### Calculated maximum gap near the Fermi level, distance to the site's neighbours and change in volume per atom of point defects in crystals that contain hydrogen

Calculations were carried out with the unnamed code at the PBEsol level for 11 point defects in crystals that contain hydrogen. The maximum gap near the Fermi level, distance to the site's neighbours and change in volume per atom obtained are listed below.

| crystal | crystal structure | defect | max. gap near the Fermi level (eV) | mean distance to neighbours (Å) | change in volume (%) |
|---|---|---|---|---|---|
| CsPH2O4 | P2_1 | 25% Sn | 3.61 | 1.956 | 8.43 |
| PH4F | P6_3mc | S-doped, cell of 36 atoms | 4.32 | 1.388 | 5.35 |
| KPH2O4 | Fdd2 | As-doped, cell of 32 atoms | 4.86 | 1.704 | 2.11 |
| Cd2H2BrClO2 | P3m1 | Te-doped, cell of 32 atoms | 0.34 | 2.864 | 1.81 |
| LiH | rock salt | Mg-doped, cell of 54 atoms | 2.74 | 1.970 | 1.60 |
| Na2H6SeSO10 | P1 | Pb-doped, cell of 40 atoms | 2.06 | 2.595 | 1.47 |
| KHF2 | I4/mcm | O-doped, cell of 32 atoms | 5.24 | 1.076 | 0.65 |
| K2MgH4 | I4/mmm | Sr-doped, +3.6% biaxial strain in the (001) plane, cell of 63 atoms | 3.10 | 2.609 | 0.00 |
| Li4HN | I4_1/a | O-doped, cell of 60 atoms | 1.96 | 2.059 | -0.34 |
| MnNiHO3 | Cmc2_1 | Al-doped, cell of 24 atoms | 0.75 | 1.871 | -0.91 |
| CsHClF | Ima2 | O-doped, cell of 32 atoms | 3.43 | 1.029 | -1.24 |

A larger distance to the site's neighbours is, in most cases, accompanied by a smaller maximum gap near the Fermi level. A departure from this tendency is seen for Sr-doped K2MgH4 and Al-doped MnNiHO3. Although the distance to the site's neighbours of Sr-doped K2MgH4 (2.609 Å) is larger than that of Al-doped MnNiHO3 (1.871 Å), its maximum gap near the Fermi level is larger, at 3.10 eV against 0.75 eV. An exception is likewise recorded for As-doped KPH2O4 relative to O-doped CsHClF. The larger distance to the site's neighbours belongs to As-doped KPH2O4, at 1.704 Å against 1.029 Å, yet a maximum gap near the Fermi level of 4.86 eV is obtained for As-doped KPH2O4, which is larger than the 3.43 eV of O-doped CsHClF. The largest maximum gap near the Fermi level in the table is found for O-doped KHF2 (5.24 eV), and the smallest for Te-doped Cd2H2BrClO2 (0.34 eV).